## Crystals that contain tin compared by densities of states near the Fermi level

Calculations with PW91 in FLEUR MaX-R8.1 gave the densities of states near the Fermi level of the 15 crystals that contain tin in this table. The geometries come from an earlier relaxation with another method, PBEsol. The mean atomic mass needs no calculation of the crystal. The formula gives it.

```
crystal      structure  DOS within 0.2 eV of the Fermi level (states/eV per atom)  mean atomic mass (u)
Li4ZnAg2Sn         R3m                                                      0.268                 53.45
NaSiSn          P4/nmm                                                      0.291                 56.59
Ti2SnC        P6_3/mmc                                                      0.458                 56.61
Ti3Sn             Cmcm                                                      0.935                 65.58
Ge3Sn            Fm-3m                                                      0.524                 84.15
Ni2RuSn        Heusler                                                      1.195                 84.29
VSn2            P6_422                                                      0.715                 96.12
Nb3Sn            Pm-3n                                                      1.447                 99.36
Mo3Sn         P6_3/mmc                                                      0.624                101.64
CuAg3Pd2Sn2         Pm                                                      0.358                104.68
Cu3AuSn4          P2/m                                                      0.324                107.81
Ni2AuSn           Cmcm                                                      0.524                108.27
NiAu2Sn          F-43m                                                      0.534                142.84
InAgAu2Sn        P-6m2                                                      0.346                147.07
InAu2HgSn        P-6m2                                                      0.382                165.61
```

In this table, mean atomic mass and density of states near the Fermi level show no clear relation.